This covers 6 crystals of three elements. For each one the table gives maximum atomic spin moment, density of states near the Fermi level and degree of spin polarisation near the Fermi level, calculated with vdW-DF-cx in VASP 6.6.1. All crystal structures come from an earlier relaxation with PBE+D3(BJ).

| crystal | structure | max. spin moment of an atom (μB) | DOS within 0.2 eV of the Fermi level (states/eV per atom) | degree of spin polarisation (%) |
|---|---|---|---|---|
| V2Se3S | P3m1 | 0.79 | 0.5 | 25.45 |
| VSnSe4 | P2/m | 0.81 | 0.6 | 40.97 |
| VAlTe4 | P-6m2 | 0.85 | 0.6 | 29.99 |
| ScVTe4 | P-6m2 | 0.91 | 0.6 | 2.53 |
| VPtTe4 | P2/m | 1.57 | 0.6 | 47.26 |
| VInTe4 | P-6m2 | 1.35 | 0.8 | 6.03 |

- For maximum atomic spin moment, VPtTe4 is at the top with 1.57 μB. V2Se3S is at the bottom with 0.79 μB.
- Crystals with a higher density of states near the Fermi level mostly have a larger maximum atomic spin moment as well. It's a tendency, not a rule.
- Compare VInTe4 with VPtTe4. VInTe4 has a higher density of states near the Fermi level (0.8 states/eV per atom against 0.6 states/eV per atom). Its maximum atomic spin moment, though, is smaller: 1.35 μB against 1.57 μB.